## Minimum direct gaps of crystals that contain sodium: Calculated Values

The table lists the minimum direct gaps of 7 crystals that contain sodium, calculated with SCAN in GPAW. Structures come from a prior relaxation with PBEsol. Of the quantities shown, the mean atomic mass is the one set by the formula alone.

```
crystal            mean atomic mass (u)  minimum direct gap (eV)
NaSnP (P6_3mc)                    57.56                    1.652
NaSnN (P6_3mc)                    51.90                    1.732
NaPF6 (R-3)                       20.99                    8.375
NaSnAs (P6_3mc)                   72.21                    0.820
NaLiTa2O6 (R3)                    48.78                    3.822
Na2CaOF2 (P4/mmm)                 23.34                    2.450
Na3SbS4 (I-43m)                   39.87                    2.183
```

As the mean atomic mass increases, the minimum direct gap mostly decreases. The tendency fails for NaLiTa2O6 and Na2CaOF2. Although NaLiTa2O6 has the higher mean atomic mass, 48.78 u against 23.34 u, its minimum direct gap of 3.822 eV is larger than the 2.450 eV of Na2CaOF2.

At 8.375 eV, the minimum direct gap of NaPF6 is the largest in the set, and at 0.820 eV, that of NaSnAs is the smallest. Of the crystals listed, 3 contain tin. Their mean minimum direct gap is 1.401 eV, while that of the others is 4.207 eV.